Films that contain oxygen: minimum direct gap, electron affinity and surface energy

This table covers minimum direct gap, electron affinity and surface energy for 16 films that contain oxygen. The numbers come from calculations. They were run in VASP 6.6.1 with PBEsol.

```
crystal	crystal structure	film	minimum direct gap (eV)	electron affinity (eV)	surface energy (J/m²)
SiGeO4(001)	P-42_1m	11.2 Å	1.0	5.391	2.588
GeO2(100)	P4_32_12	7.5 Å	2.5	5.104	0.434
NbNO(100)	I4_1md	5.9 Å	1.3	5.050	0.878
Zn2CdO3(110)	I4/mmm	4.5 Å	1.3	4.674	0.579
BiPO4(100)	Cmcm	10.5 Å	3.3	4.242	0.444
HfTa2O6(11-20)	P-3m1	7.2 Å	0.5	3.979	0.694
Li2TiO3(010)	C2/c	4.3 Å	2.2	3.849	2.330
Al2CO(11-20)	P-6m2	3.5 Å	2.5	3.364	1.254
MgO(10-10)	wurtzite	8.6 Å	3.0	2.632	1.401
YCuSO(11-20)	R3m	7.6 Å	1.8	2.449	0.997
CuScO2(11-20)	P6_3/mmc	4.8 Å	2.0	2.159	1.198
Na2SO4(010)	Fddd	4.9 Å	4.6	1.824	0.291
KScO2(11-20)	R-3m	4.8 Å	2.2	1.392	1.245
Y2O3(0001)	R-3c	7.5 Å	3.1	1.364	1.494
CaO(001)	rock salt	11.9 Å	3.0	1.061	0.723
CsRbO2(100)	Imm2	4.2 Å	1.1	0.894	0.318
```

The top value of the surface energy belongs to SiGeO4(001): 2.588 J/m². The bottom value belongs to Na2SO4(010): 0.291 J/m². In this set, the minimum direct gap does not follow the surface energy in any clear way.